# Ionisation energy, electron affinity and band gap across films that contain phosphorus, calculated values

Below are the ionisation energy, electron affinity and band gap for 12 films that contain phosphorus. All values come from PBE+D3(BJ) calculations that I ran in VASP. Structural relaxation was done separately, with PBEsol, before the calculations reported here.

| crystal | crystal structure | film | ionisation energy (eV) | electron affinity (eV) | band gap (eV) |
|---|---|---|---|---|---|
| AlPO4(100) | I-4 | 10.1 Å | 8.40 | 4.497 | 3.91 |
| Na3PS4(001) | I-43m | 10.4 Å | 5.76 | 3.254 | 2.51 |
| AlP(10-10) | wurtzite | 6.7 Å | 5.75 | 3.940 | 1.81 |
| Al2InP3(11-20) | P3m1 | 7.9 Å | 5.59 | 4.190 | 1.40 |
| Al2GaP3(010) | Imm2 | 11.6 Å | 5.55 | 4.293 | 1.26 |
| Al3AsP2(11-20) | P3m1 | 5.9 Å | 5.48 | 5.138 | 0.34 |
| AlInAsP(11-20) | P3m1 | 6.1 Å | 5.45 | 4.364 | 1.08 |
| Cd2PCl(11-20) | P3m1 | 8.6 Å | 5.31 | 4.364 | 0.94 |
| Ga3InP4(010) | Cm | 9.8 Å | 5.26 | 4.265 | 1.00 |
| Ga5As3P2(11-20) | R3m | 7.9 Å | 5.08 | 4.036 | 1.05 |
| Al2SbP(11-20) | P3m1 | 6.1 Å | 5.07 | 4.563 | 0.51 |
| AlIn2Sb2P(010) | Cm | 8.8 Å | 4.93 | 3.919 | 1.01 |

No crystal in the table exceeds AlPO4(100) in band gap (3.91 eV), and none falls below Al3AsP2(11-20) (0.34 eV). Crystals with a larger band gap tend to have a higher ionisation energy as well, though not in every case. An example against the trend: Ga5As3P2(11-20) has a larger band gap than Al3AsP2(11-20), 1.05 eV compared with 0.34 eV, and still a lower ionisation energy, 5.08 eV compared with 5.48 eV. A further counterexample is AlIn2Sb2P(010) compared with Cd2PCl(11-20). The band gap of AlIn2Sb2P(010) is larger (1.01 eV vs. 0.94 eV), while its ionisation energy of 4.93 eV is lower than the 5.31 eV I computed for Cd2PCl(11-20).